Films with (001) faces: work function, mean nearest-neighbour distance and density of states near the Fermi level

The table below covers 9 films with (001) faces and gives the work function, mean nearest-neighbour distance and density of states near the Fermi level of each. PBEsol calculations in VASP 6.6.1 supply every value.

```
crystal         crystal structure                    film  work function (eV)  mean nearest-neighbour distance (Å)  DOS within 0.2 eV of the Fermi level (states/eV per atom)
GaMo4S8(001)                F-43m                   4.8 Å                4.79                                 2.30                                                      0.367
NbWSi4(001)              I4_1/amd                  12.0 Å                4.32                                 2.56                                                      0.440
Ta2C(001)                    Pbcn                   8.1 Å                3.70                                 2.11                                                      0.755
Zr(001)                       fcc                   8.9 Å                4.03                                 3.06                                                      1.798
Co2Ni3(001)                  Immm                  18.4 Å                4.49                                 2.40                                                      1.238
Nb2Ge3O10(001)                  –  7 Å, Nb at the surface                2.93                                 1.89                                                      0.348
Cr2WB3(001)                     –   9 Å, W at the surface                4.47                                 1.96                                                      0.753
Nb3Au2(001)                     –  8 Å, Au at the surface                4.85                                 2.82                                                      1.096
Pt(001)                       fcc                  13.7 Å                5.79                                 2.75                                                      1.890
```

The table's largest mean nearest-neighbour distance belongs to Zr(001) (3.06 Å), its smallest to Nb2Ge3O10(001) (1.89 Å). The density of states near the Fermi level and the mean nearest-neighbour distance tend to rise together: a higher density of states near the Fermi level usually comes with a larger mean nearest-neighbour distance. Ta2C(001) and NbWSi4(001) run against this tendency: Ta2C(001) has the higher density of states near the Fermi level (0.755 states/eV per atom against 0.440 states/eV per atom), yet its mean nearest-neighbour distance is smaller (2.11 Å against 2.56 Å). A further exception involves Cr2WB3(001) and GaMo4S8(001). Cr2WB3(001) has the higher density of states near the Fermi level (0.753 states/eV per atom against 0.367 states/eV per atom), but its mean nearest-neighbour distance is smaller (1.96 Å against 2.30 Å).